Listed below are the mean nearest-neighbour distance, density of states near the Fermi level and density of 13 crystals with the Heusler structure, as calculated with AM05 using SIESTA 5.4.2.

\begin{tabular}{lrrr}
\hline
crystal & mean nearest-neighbour distance (Å) & DOS within 0.2 eV of the Fermi level (states/eV per atom) & density (g/cm³) \\
\hline
ZnCu2Ge & 2.58 & 0.307 & 8.3 \\
Al2NiAg & 2.61 & 0.230 & 6.7 \\
Cu2AgGe & 2.63 & 0.226 & 9.1 \\
MgCu2Ge & 2.64 & 0.246 & 6.6 \\
NbAlRu2 & 2.65 & 0.081 & 9.3 \\
FeRu2Sn & 2.67 & 0.690 & 10.7 \\
Ti2AlMo & 2.73 & 0.704 & 5.8 \\
ZrInCu2 & 2.75 & 0.326 & 8.7 \\
HfRu2Sn & 2.76 & 0.115 & 12.8 \\
CuAg2Sn & 2.81 & 0.221 & 9.7 \\
CuAu2Sn & 2.83 & 0.256 & 13.7 \\
YCdAu2 & 2.96 & 0.521 & 12.4 \\
CaCdAu2 & 2.97 & 0.373 & 11.2 \\
\hline
\end{tabular}

Where the mean nearest-neighbour distance is larger, the density is mostly higher too. This trend is not followed by Ti2AlMo and Cu2AgGe. For Ti2AlMo, the mean nearest-neighbour distance is 2.73 Å and the density is 5.8 g/cm³, while for Cu2AgGe they are 2.63 Å and 9.1 g/cm³. Thus the mean nearest-neighbour distance of Ti2AlMo is larger, but its density is lower. A similar mean nearest-neighbour distance does not imply a similar density, as the comparison of ZrInCu2 (2.75 Å, 8.7 g/cm³) with HfRu2Sn (2.76 Å, 12.8 g/cm³) shows. The largest mean nearest-neighbour distance in the table is found for CaCdAu2, at 2.97 Å, and the smallest for ZnCu2Ge, at 2.58 Å.